The mean nearest-neighbour distance and density of crystals that contain cadmium

This table gives calculated values of the mean nearest-neighbour distance and density for 6 crystals that contain cadmium, with every calculation done in the unnamed code at the r2SCAN level.

\begin{tabular}{lrr}
\hline
crystal & mean nearest-neighbour distance (Å) & density (g/cm³) \\
\hline
Cd2Hg2TeS3 (P3m1) & 2.59 & 6.3 \\
Zn3CdO4 (Pm) & 1.99 & 6.0 \\
CdHgO2 (P3m1) & 2.22 & 8.5 \\
La2CdNiSb4 (P-4m2) & 2.99 & 7.4 \\
MgCdSi2As2P2 (P-4) & 2.37 & 3.8 \\
Ba2CdAs2 (Cmc2\_1) & 2.97 & 5.4 \\
\hline
\end{tabular}

In this table, the mean nearest-neighbour distance and the density do not seem to be related in any clear way. The two ends of the range of density are CdHgO2, with the highest density of 8.5 g/cm³, and MgCdSi2As2P2, with the lowest density of 3.8 g/cm³. La2CdNiSb4 and Ba2CdAs2 have nearly the same mean nearest-neighbour distance (2.99 Å and 2.97 Å), but their density differs clearly, being 7.4 g/cm³ for La2CdNiSb4 and 5.4 g/cm³ for Ba2CdAs2.